The table lists the effective electron mass and band gap of 19 crystals that contain nitrogen, calculated with WC in SIESTA 5.4.2. Structural relaxation had been done separately, with PBEsol. The mean atomic mass was not a calculated result but followed from the formula.

| crystal | structure | electron mass (mₑ) | band gap (eV) | mean atomic mass (u) |
|---|---|---|---|---|
| YInB2N4 | P2/m | 0.419 | 2.02 | 35.2 |
| Si3N4 | P6_3/m | 0.494 | 4.06 | 20.0 |
| ScB4N5 | R3m | 2.802 | 1.34 | 15.8 |
| AlB4N5 | R3m | 0.509 | 2.57 | 14.0 |
| Ti2N2O | Cmc2_1 | 0.907 | 2.08 | 27.9 |
| YScGaN3 | Imm2 | 0.345 | 0.84 | 40.9 |
| YScInN3 | Imm2 | 0.373 | 1.09 | 48.5 |
| BN | wurtzite | 0.409 | 5.14 | 12.4 |
| Sc3AlGa2N6 | Cm | 0.325 | 2.73 | 32.1 |
| Sc3InN4 | R-3m | 0.405 | 0.59 | 38.2 |
| YAl2InN4 | R3m | 0.464 | 1.11 | 39.2 |
| Y2ScInN4 | R3m | 0.354 | 0.76 | 49.2 |
| Si2N2O | Cmc2_1 | 0.508 | 5.09 | 20.0 |
| YScBN3 | Imm2 | 0.451 | 0.76 | 31.1 |
| AlBN2 | P-4m2 | 0.408 | 2.49 | 16.5 |
| ZrGe2N4 | R3m | 0.148 | 0.85 | 41.8 |
| Si3Ge2SnN8 | C2 | 0.318 | 2.30 | 32.9 |
| Sc3AlB2N6 | Cm | 0.645 | 1.14 | 22.3 |
| AlGaInN3 | Cm | 0.163 | 1.37 | 42.3 |

On the whole, the effective electron mass fell as the mean atomic mass rose, though not in every case. A counterexample was Ti2N2O compared with BN. Its mean atomic mass of 27.9 u exceeded the 12.4 u of BN, but its effective electron mass of 0.907 mₑ was larger than the 0.409 mₑ of BN. A further exception appeared when YScInN3 was compared with Si3Ge2SnN8. Despite the higher mean atomic mass of YScInN3 (48.5 u, against 32.9 u for Si3Ge2SnN8), the effective electron mass of YScInN3 came out larger: 0.373 mₑ for YScInN3 and 0.318 mₑ for Si3Ge2SnN8.